Each row of the table is one of 14 crystals of space group P2/m that contain nitrogen, and the columns give the lattice parameter a, bulk modulus and shear modulus. All values come from calculations with MACE-MPA-0, run in MACE.

```json
[
  {"crystal": "TaNb7N8", "a (Å)": 5.56, "bulk modulus (GPa)": 287, "shear modulus (GPa)": 78},
  {"crystal": "TiTa2NbN4", "a (Å)": 5.28, "bulk modulus (GPa)": 298, "shear modulus (GPa)": 85},
  {"crystal": "TiCrN2", "a (Å)": 5.02, "bulk modulus (GPa)": 221, "shear modulus (GPa)": 93},
  {"crystal": "ZrTiV2N4", "a (Å)": 5.16, "bulk modulus (GPa)": 244, "shear modulus (GPa)": 110},
  {"crystal": "YScAlN3", "a (Å)": 5.57, "bulk modulus (GPa)": 180, "shear modulus (GPa)": 110},
  {"crystal": "YSc4GaN6", "a (Å)": 5.56, "bulk modulus (GPa)": 174, "shear modulus (GPa)": 112},
  {"crystal": "Hf2TiTaN4", "a (Å)": 5.39, "bulk modulus (GPa)": 282, "shear modulus (GPa)": 114},
  {"crystal": "ZrHfTi2N4", "a (Å)": 5.42, "bulk modulus (GPa)": 248, "shear modulus (GPa)": 127},
  {"crystal": "ZrNb2MoN4", "a (Å)": 5.16, "bulk modulus (GPa)": 333, "shear modulus (GPa)": 134},
  {"crystal": "ZrMo3N4", "a (Å)": 5.07, "bulk modulus (GPa)": 339, "shear modulus (GPa)": 153},
  {"crystal": "FeMo3N4", "a (Å)": 4.86, "bulk modulus (GPa)": 348, "shear modulus (GPa)": 155},
  {"crystal": "ZrTi2VC2N2", "a (Å)": 5.36, "bulk modulus (GPa)": 268, "shear modulus (GPa)": 160},
  {"crystal": "HfMo3N4", "a (Å)": 5.04, "bulk modulus (GPa)": 346, "shear modulus (GPa)": 161},
  {"crystal": "TiMo3N4", "a (Å)": 4.95, "bulk modulus (GPa)": 372, "shear modulus (GPa)": 170}
]
```

Of all crystals in the table, YScAlN3 has the largest lattice parameter a (5.57 Å) and FeMo3N4 the smallest (4.86 Å). Looking at the bulk modulus and the lattice parameter a side by side, one tends to fall as the other rises. TaNb7N8 and TiCrN2 go against this tendency. The bulk modulus of TaNb7N8 (287 GPa) is higher than that of TiCrN2 (221 GPa), yet its lattice parameter a (5.56 Å) is larger than the lattice parameter a of TiCrN2 (5.02 Å). Likewise, Hf2TiTaN4 has a higher bulk modulus than ZrTiV2N4 (282 GPa and 244 GPa), yet the lattice parameter a of Hf2TiTaN4 (5.39 Å) is larger than the lattice parameter a of ZrTiV2N4 (5.16 Å). Along TiMo3N4 4.95 Å, ZrMo3N4 5.07 Å, HfMo3N4 5.04 Å, where one element is exchanged for the one below it in the same group, the lattice parameter a changes direction along the way.

Calculations of this kind do not show whether all of these crystals can be made, and some of them exist only on paper.